**Crystals that contain tin: formation energy, density and volume per atom**

We ran r2SCAN calculations in VASP 6.6.1 on 17 crystals that contain tin, and the table shows the resulting formation energy, density and volume per atom. While the other values are calculated, the mean atomic mass is read off from the composition given by the formula.

| crystal | structure | mean atomic mass (u) | formation energy (eV/atom) | density (g/cm³) | volume per atom (Å³) |
|---|---|---|---|---|---|
| TaIrSn | half-Heusler | 164 | -0.631 | 13.7 | 19.8 |
| HgSnTeSe | Pm | 131 | -0.229 | 7.7 | 28.4 |
| CdSn2Pb3Se6 | Cmmm | 120 | -0.571 | 7.2 | 27.8 |
| GeSnSb2Te5 | Cm | 119 | -0.097 | 6.0 | 32.9 |
| In2CuSn3 | P6_3/mmc | 108 | 0.080 | 7.1 | 25.4 |
| Sn6Te2Se3S | C2/m | 103 | -0.335 | 6.0 | 28.5 |
| GeSn | P-3m1 | 96 | 0.037 | 5.5 | 29.0 |
| In2CdSnAs4 | I-42m | 95 | -0.298 | 5.5 | 28.5 |
| ScAgSn | half-Heusler | 91 | -0.490 | 6.6 | 22.7 |
| ZnCdSn2As4 | I-4 | 89 | -0.232 | 5.5 | 26.8 |
| HfSn2Pb3O9 | Cmmm | 79 | -2.007 | 9.5 | 13.7 |
| Cu2ZnSnSe4 | I-4 | 78 | -0.478 | 5.6 | 23.1 |
| Ni4SiSn3 | Pm | 77 | -0.194 | 8.3 | 15.6 |
| Sn4S7O | R3m | 60 | -0.612 | 4.4 | 22.4 |
| GeSnS4 | Cmmm | 53 | -0.162 | 4.1 | 21.7 |
| Si6GeSn2C3 | Cm | 43 | 0.357 | 4.1 | 17.4 |
| Si5SnC6 | P31m | 28 | -0.145 | 4.1 | 11.1 |

The density and the mean atomic mass broadly move together here, with a higher density typically paired with a higher mean atomic mass. The tendency does not hold for HfSn2Pb3O9 and GeSnSb2Te5. Although the density of HfSn2Pb3O9 is higher (9.5 g/cm³ against 6.0 g/cm³), its mean atomic mass is lower than that of GeSnSb2Te5 (79 u against 119 u). Because density is the mean atomic mass over the volume per atom, the roomier packing of GeSnSb2Te5 (32.9 Å³ per atom, against 13.7 Å³ for HfSn2Pb3O9) accounts for its lower density, even though its atoms are heavier. Likewise, Ni4SiSn3 has a higher density than GeSn, with 8.3 g/cm³ against 5.5 g/cm³, and still its mean atomic mass of 77 u is lower than the 96 u found for GeSn. The atoms of GeSn weigh more on average than those of Ni4SiSn3, yet GeSn is less dense. This is because each atom occupies 29.0 Å³, against 15.6 Å³ in Ni4SiSn3, and density is mean atomic mass over volume per atom.